**Electronic permittivity and minimum direct gap for a set of crystals of two elements**

Values of electronic permittivity and minimum direct gap were computed with PBE+D3(BJ) in Quantum ESPRESSO 7.5 for 8 crystals of two elements. They are listed below. Structural relaxation had been carried out beforehand with PBE.

| crystal | structure | electronic relative permittivity | minimum direct gap (eV) |
|---|---|---|---|
| NaCl | rock salt | 2.49 | 5.023 |
| CsCl | CsCl type | 2.74 | 5.006 |
| SrCl2 | fluorite | 2.88 | 5.523 |
| CsBr | CsCl type | 2.93 | 4.268 |
| CsI | CsCl type | 3.20 | 3.770 |
| CsH | CsCl type | 3.56 | 2.777 |
| AgI | zinc blende | 5.13 | 1.340 |
| GaN | NiAs type | 9.32 | 1.345 |

With 5.523 eV, SrCl2 has the largest minimum direct gap in the table, while AgI has the smallest, 1.340 eV. Crystals with a higher electronic permittivity mostly have a smaller minimum direct gap. The trend is broken by SrCl2 and NaCl. With 2.88, SrCl2 has a higher electronic permittivity than NaCl with 2.49, but the minimum direct gap of SrCl2 (5.523 eV) is larger than that of NaCl (5.023 eV).